### Point defects in crystals that contain magnesium, calculated distance to the site's neighbours, maximum gap near the Fermi level and change in volume per atom

The following distance to the site's neighbours, maximum gap near the Fermi level and change in volume per atom values were obtained from Quantum ESPRESSO 7.5 calculations with PBE. The set comprised 8 point defects in crystals that contain magnesium.

| crystal | crystal structure | defect | mean distance to neighbours (Å) | max. gap near the Fermi level (eV) | change in volume (%) |
|---|---|---|---|---|---|
| MgSe | rock salt | I-doped, cell of 54 atoms | 2.996 | 1.726 | 1.93 |
| Y2MgSe4 | spinel | 12.5% Hf | 2.729 | 1.253 | −1.75 |
| MgZn4Se2S3 | R3m | 16.7% Cl | 2.724 | 0.447 | 3.47 |
| MgO | rock salt | 12.5% Bi | 2.385 | 2.821 | 15.32 |
| MgZn3O4 | Pm-3m | Li-doped, cell of 32 atoms | 2.179 | 1.430 | −1.22 |
| MgZnO2 | R3m | N-doped, +3% biaxial strain in the (0001) plane, cell of 28 atoms | 2.061 | 0.807 | −0.06 |
| MgZn2O3 | Cm | Ni-doped, cell of 36 atoms | 1.997 | 0.610 | −0.12 |
| MgZn5O6 | P-3m1 | 6.67% Al | 1.972 | 1.153 | 0.73 |

The distance to the site's neighbours did not follow the change in volume per atom in any evident way. Of all entries, MgO with 12.5% Bi had the largest change in volume per atom (15.32 %) and Y2MgSe4 with 12.5% Hf the smallest (−1.75 %).